For 16 crystals that contain calcium, the density and minimum direct gap were calculated with PBE, using Quantum ESPRESSO 7.5, and the results are collected in the following table.

| crystal | structure | density (g/cm³) | minimum direct gap (eV) |
|---|---|---|---|
| Ca2ScVO6 | I4/m | 3.9 | 1.6 |
| CaMgFeH6 | F-43m | 2.8 | 1.6 |
| Ca4AsPI2 | C2/m | 3.5 | 1.7 |
| Ca4PdO6 | R-3c | 4.2 | 1.8 |
| Na2CaOF2 | P4/mmm | 2.3 | 2.2 |
| BaCaO2 | P4/mmm | 4.7 | 2.2 |
| CaGeO3 | R-3c | 3.6 | 2.9 |
| CaTi2PbO6 | Pmm2 | 5.4 | 3.0 |
| Ca2ZrTiO6 | Pmm2 | 3.8 | 3.2 |
| BaCaZr2O6 | I-42m | 5.3 | 3.7 |
| BaCaZr2O6 | Imm2 | 5.3 | 3.7 |
| CaHfO3 | cubic perovskite | 6.4 | 4.1 |
| CaWO4 | I4_1/amd | 5.1 | 4.4 |
| Ca2PbF6 | P-3m1 | 4.8 | 5.0 |
| CaCO3 | R-3c | 2.6 | 5.1 |
| CaMgC2O6 | R-3 | 2.8 | 5.5 |

No clear relation between the density and the minimum direct gap is evident in this table. Within this set, the highest density belongs to CaHfO3 (6.4 g/cm³), while the lowest density is found for Na2CaOF2 (2.3 g/cm³).